Calculations with r2SCAN in VASP 6.6.1 provide the maximum gap near the Fermi level and distance to the site's neighbours of the 12 chlorine-doped crystals compiled below.

```json
[
  {"crystal": "LiF", "crystal structure": "wurtzite", "defect": "Cl-doped, cell of 36 atoms", "max. gap near the Fermi level (eV)": 7.538, "mean distance to neighbours (Å)": 2.246},
  {"crystal": "SiC", "crystal structure": "zinc blende", "defect": "Cl-doped, cell of 54 atoms", "max. gap near the Fermi level (eV)": 1.388, "mean distance to neighbours (Å)": 2.345},
  {"crystal": "GeSn3O8", "crystal structure": "Immm", "defect": "Cl-doped, cell of 24 atoms", "max. gap near the Fermi level (eV)": 1.056, "mean distance to neighbours (Å)": 2.399},
  {"crystal": "Al4SeC2S", "crystal structure": "I-4", "defect": "Cl-doped, cell of 64 atoms", "max. gap near the Fermi level (eV)": 1.825, "mean distance to neighbours (Å)": 2.568},
  {"crystal": "ScZrAgS4", "crystal structure": "Imma", "defect": "Cl-doped, cell of 28 atoms", "max. gap near the Fermi level (eV)": 0.987, "mean distance to neighbours (Å)": 2.763},
  {"crystal": "CdSe", "crystal structure": "zinc blende", "defect": "Cl-doped, cell of 32 atoms", "max. gap near the Fermi level (eV)": 0.983, "mean distance to neighbours (Å)": 2.818},
  {"crystal": "Cd2TeSe", "crystal structure": "P3m1", "defect": "Cl-doped, cell of 36 atoms", "max. gap near the Fermi level (eV)": 0.631, "mean distance to neighbours (Å)": 2.893},
  {"crystal": "AlCuSe2", "crystal structure": "I-42d", "defect": "Cl-doped, cell of 32 atoms", "max. gap near the Fermi level (eV)": 1.011, "mean distance to neighbours (Å)": 3.016},
  {"crystal": "Sb4Te3Se3", "crystal structure": "–", "defect": "Cl-doped, sheet, cell of 20 atoms", "max. gap near the Fermi level (eV)": 0.359, "mean distance to neighbours (Å)": 3.146},
  {"crystal": "SrSe", "crystal structure": "rock salt", "defect": "Cl-doped, cell of 32 atoms", "max. gap near the Fermi level (eV)": 2.693, "mean distance to neighbours (Å)": 3.199},
  {"crystal": "LaCuSO", "crystal structure": "P4/nmm", "defect": "Cl-doped, cell of 32 atoms", "max. gap near the Fermi level (eV)": 1.466, "mean distance to neighbours (Å)": 3.222},
  {"crystal": "K2S", "crystal structure": "antifluorite", "defect": "Cl-doped, cell of 24 atoms", "max. gap near the Fermi level (eV)": 2.438, "mean distance to neighbours (Å)": 3.375}
]
```

No clear relation between distance to the site's neighbours and maximum gap near the Fermi level is apparent in this table.